Calculated mean nearest-neighbour distance, density of states near the Fermi level and density of crystals that contain mercury

For 8 crystals that contain mercury, the mean nearest-neighbour distance, density of states near the Fermi level and density were calculated in GPAW 26.7.0 at the PBE+D3(BJ) level and are listed below. No calculation is behind the mean atomic mass. It is fixed by the formula.

| crystal | structure | mean nearest-neighbour distance (Å) | DOS within 0.2 eV of the Fermi level (states/eV per atom) | density (g/cm³) | mean atomic mass (u) |
|---|---|---|---|---|---|
| HgSnSe3 | P3m1 | 2.728 | 0.513 | 7.35 | 111.2 |
| Hg2PI | P3m1 | 2.621 | 0.062 | 7.26 | 139.8 |
| Li3Hg | Fm-3m | 2.756 | 0.394 | 5.70 | 55.4 |
| CuHgBr2 | P-4m2 | 2.835 | 0.595 | 6.81 | 106.0 |
| CdHgAsCl | P3m1 | 2.632 | 0.161 | 5.87 | 105.8 |
| CaHg2Sb2 | I4/mmm | 2.977 | 0.462 | 8.02 | 137.0 |
| LuHg | CsCl type | 3.127 | 0.672 | 13.25 | 187.8 |
| HgSiN2 | P-6m2 | 1.978 | 0.445 | 7.33 | 64.2 |

Density of states near the Fermi level and mean nearest-neighbour distance tend to rise together here, with some exceptions. Compare HgSiN2 with CdHgAsCl. The density of states near the Fermi level of HgSiN2 is higher (0.445 states/eV per atom against 0.161 states/eV per atom), yet its mean nearest-neighbour distance (1.978 Å) is smaller than that of CdHgAsCl (2.632 Å). Of all entries, LuHg has the highest density of states near the Fermi level at 0.672 states/eV per atom, while Hg2PI has the lowest at 0.062 states/eV per atom.